For 13 point defects in crystals that contain hafnium I ran r2SCAN+D3(BJ) calculations in the unnamed code. The table gives the resulting maximum gap near the Fermi level and maximum shift of a host atom.

| crystal | crystal structure | defect | max. gap near the Fermi level (eV) | max. shift of a host atom (Å) |
|---|---|---|---|---|
| Ba2HfTiO6 | Fm-3m | H interstitial, cell of 41 atoms | 3.08 | 0.2 |
| Hf3Se5S | Cm | Se vacancy (site 1 of 5), cell of 26 atoms | 1.36 | 0.3 |
| ZrHf3S8 | C2/m | Zr-on-Hf antisite (site 1 of 2), cell of 24 atoms | 1.20 | 0.0 |
| Hf2SeS3 | P3m1 | Se vacancy, cell of 23 atoms | 1.11 | 0.0 |
| Hf2PtS6 | P-3m1 | Hf-on-Pt antisite, cell of 36 atoms | 1.06 | 0.2 |
| ZrHfSn4Se4S8 | Cm | S vacancy (site 8 of 8), cell of 35 atoms | 0.74 | 0.7 |
| ZrHf2Se6 | C2/m | Zr-on-Hf antisite, cell of 27 atoms | 0.70 | 0.0 |
| Hf2SnSe3S3 | P3m1 | S vacancy (site 2 of 3), cell of 62 atoms | 0.60 | 0.6 |
| HfSn2SeS5 | P3m1 | Hf-on-Sn antisite (next to 6 S), cell of 36 atoms | 0.58 | 0.0 |
| Hf5Se9S | P3m1 | Cu interstitial, cell of 61 atoms | 0.56 | 0.2 |
| Zr2Hf3Se7S3 | P3m1 | Se vacancy (site 2 of 7), cell of 44 atoms | 0.35 | 0.3 |
| Hf4TiSe10 | P-3m1 | Se vacancy (site 4 of 5), cell of 59 atoms | 0.32 | 0.3 |
| ZrHf2N4 | Cmcm | N vacancy (next to 3 Hf and 2 Zr), cell of 41 atoms | 0.26 | 0.1 |

The maximum gap near the Fermi level ranges from 0.26 eV for the N vacancy in ZrHf2N4 to 3.08 eV for the H interstitial in Ba2HfTiO6. Sorting by maximum shift of a host atom gives no clear order in the maximum gap near the Fermi level. Mean maximum gap near the Fermi level: 0.70 eV for the 9 crystals that contain selenium, 1.40 eV for the rest.